This table records the ionisation energy, minimum direct gap and electron affinity calculated for 8 films with (100) faces. GPAW was used with PBE0@PBE throughout. The geometries used here came from an earlier relaxation with LDA.

```
crystal	crystal structure	film	ionisation energy (eV)	minimum direct gap (eV)	electron affinity (eV)
IrSbS(100)	Pmn2_1	3.8 Å	5.6	1.5	4.224
HfO2(100)	P4_2/nmc	5.3 Å	6.0	4.8	1.164
ZrHfO4(100)	Pmmn	7.1 Å	7.3	6.2	1.124
SiGeO4(100)	Pmn2_1	6.9 Å	8.6	3.9	4.779
Li2Bi2Se3S(100)	Imm2	11.2 Å	5.5	2.0	3.521
CO2(100)	P4_12_12	9.9 Å	9.8	7.3	2.527
LiAgS(100)	Cmcm	4.5 Å	6.7	4.3	2.556
ZnO(100)	P4_2/mnm	11.1 Å	7.5	3.5	3.976
```

The calculated electron affinity was largest for SiGeO4(100) (4.779 eV) and smallest for ZrHfO4(100) (1.124 eV). Where the electron affinity was larger, the minimum direct gap was usually smaller. One counterexample was SiGeO4(100), whose electron affinity of 4.779 eV was larger than that of Li2Bi2Se3S(100), at 3.521 eV. Its minimum direct gap, 3.9 eV, was nevertheless larger than the 2.0 eV found for Li2Bi2Se3S(100). CO2(100) and LiAgS(100) had nearly the same electron affinity, 2.527 eV and 2.556 eV, but clearly different minimum direct gaps, 7.3 eV and 4.3 eV.